Table of mean nearest-neighbour distance, net spin moment per atom, work function and surface energy for films that contain iron

For 10 films that contain iron, I calculated the mean nearest-neighbour distance, net spin moment per atom, work function and surface energy with LDA in Quantum ESPRESSO. The results are in the table below.

```
crystal         crystal structure   film  mean nearest-neighbour distance (Å)  net moment per atom (μB)  work function (eV)  surface energy (J/m²)
VAlFeCo(110)                F-43m  4.0 Å                                2.242                      0.00                4.87                  2.640
FeNiB2(010)                  Amm2  5.6 Å                                1.893                      0.19                5.10                  3.529
MnFe2Si(110)              Heusler  7.7 Å                                2.316                      0.51                5.14                  2.858
FeB(001)                     Pnma  7.9 Å                                1.889                      0.76                5.14                  3.670
FeNi4(001)                   Immm  6.1 Å                                2.351                      1.02                4.98                  2.982
FeNi3(111)             Cu3Au type  8.0 Å                                2.388                      1.16                5.46                  2.582
Fe2CoCu(110)                 Pmmm  6.0 Å                                2.391                      1.64                5.34                  2.638
Fe3CoNiPd(010)               Amm2  5.3 Å                                2.417                      1.84                5.06                  2.776
MnFe2Ni(110)               P4/mmm  3.4 Å                                2.388                      2.22                4.94                  3.537
Fe2Co(010)                   Cmmm  5.9 Å                                2.368                      2.29                5.24                  2.927
```

The mean nearest-neighbour distance and the net spin moment per atom tend to rise together: crystals with a larger mean nearest-neighbour distance mostly show a larger net spin moment per atom. An exception can be seen in Fe2CoCu(110), whose mean nearest-neighbour distance (2.391 Å) is larger than that of Fe2Co(010) (2.368 Å), while its net spin moment per atom (1.64 μB) is smaller than that of Fe2Co(010) (2.29 μB). For FeNi3(111) and Fe2Co(010), the mean nearest-neighbour distance hardly differs (2.388 Å against 2.368 Å), while the net spin moment per atom differs clearly (1.16 μB against 2.29 μB). The net spin moment per atom ranges from 0.00 μB for VAlFeCo(110) to 2.29 μB for Fe2Co(010).